For 15 crystals of space group I4/mmm that contain oxygen we computed the minimum direct gap and formation energy with PBEsol in ABINIT 10.8.3, and the results are collected in the table. Calculations of this kind do not tell us whether all of these crystals can actually be made. Some of them exist only on paper.

```json
[
  {"crystal": "Sr2PbO4", "minimum direct gap (eV)": 1.8, "formation energy (eV/atom)": -2.0127},
  {"crystal": "Li2MgNb2O7", "minimum direct gap (eV)": 2.1, "formation energy (eV/atom)": -2.4709},
  {"crystal": "Li2MgTa2O7", "minimum direct gap (eV)": 2.8, "formation energy (eV/atom)": -2.6068},
  {"crystal": "Li2Ta2PbO7", "minimum direct gap (eV)": 2.8, "formation energy (eV/atom)": -2.5057},
  {"crystal": "SrLi2Ta2O7", "minimum direct gap (eV)": 2.6, "formation energy (eV/atom)": -2.8864},
  {"crystal": "Nb2O5", "minimum direct gap (eV)": 1.0, "formation energy (eV/atom)": -2.5694},
  {"crystal": "Ba3TeO2", "minimum direct gap (eV)": 1.3, "formation energy (eV/atom)": -1.9121},
  {"crystal": "Sr2SnO4", "minimum direct gap (eV)": 3.2, "formation energy (eV/atom)": -2.4506},
  {"crystal": "LiCuO", "minimum direct gap (eV)": 1.7, "formation energy (eV/atom)": -1.1982},
  {"crystal": "Li2Nb2PbO7", "minimum direct gap (eV)": 2.2, "formation energy (eV/atom)": -2.3772},
  {"crystal": "Rb2K2Br2O", "minimum direct gap (eV)": 1.0, "formation energy (eV/atom)": -1.5382},
  {"crystal": "Sr2SiO4", "minimum direct gap (eV)": 4.6, "formation energy (eV/atom)": -2.9526},
  {"crystal": "Ba3SO2", "minimum direct gap (eV)": 1.8, "formation energy (eV/atom)": -2.2595},
  {"crystal": "Rb2Li2Br2O", "minimum direct gap (eV)": 2.1, "formation energy (eV/atom)": -1.5720},
  {"crystal": "Li2PbSb2O7", "minimum direct gap (eV)": 1.1, "formation energy (eV/atom)": -1.5242}
]
```

A smaller minimum direct gap is usually found in the crystals with a higher formation energy, although not in every case. Compare Rb2Li2Br2O with Nb2O5. Although Rb2Li2Br2O has a higher formation energy (−1.5720 eV/atom versus −2.5694 eV/atom), its minimum direct gap is larger (2.1 eV versus 1.0 eV). For Li2MgTa2O7 the formation energy is −2.6068 eV/atom, for Nb2O5 it is −2.5694 eV/atom, almost the same. Their minimum direct gap, on the other hand, is 2.8 eV and 1.0 eV.